Below are formation energy and volume per atom of 12 crystals that contain zirconium. The values come from MACE-MPA-0 calculations run in MACE 0.3.16. Atomic masses were taken from the formulas. They are not calculation output.

```
crystal              formation energy (eV/atom)  mean atomic mass (u)  volume per atom (Å³)
Zr4ZnPt (C2/m)                           -0.460                   104                 20.17
Zr3VRu3Si2 (P-62m)                       -0.731                    76                 16.41
Zr3Hf3O2 (P321)                          -1.442                   105                 17.71
ZrS2O6 (Pa-3)                            -2.033                    28                 17.30
Zr2SnPb3O9 (Pm)                          -2.235                    71                 14.95
Ba2Zr3SnO9 (P4/mmm)                      -3.059                    54                 15.19
ZrSiO4 (I4_1/a)                          -3.202                    31                 10.26
Ba3ZrTi2O9 (Cmmm)                        -3.263                    50                 13.87
SrCaZrTiO6 (P4_2/m)                      -3.309                    36                 12.96
Zr2HfTiO8 (C222)                         -3.471                    45                 14.01
Zr3HfO8 (Pm)                             -3.564                    48                 12.34
ZrHf3O8 (Pm-3m)                          -3.607                    63                 11.02
```

- A larger volume per atom generally goes with a higher formation energy, though not in every case.
- Compare Zr2HfTiO8 and ZrSiO4: volume per atom is 14.01 Å³ and 10.26 Å³, formation energy is -3.471 eV/atom and -3.202 eV/atom. So Zr2HfTiO8 has the larger volume per atom but the lower formation energy.
- At the top of the volume per atom range is Zr4ZnPt with 20.17 Å³. At the bottom is ZrSiO4 with 10.26 Å³.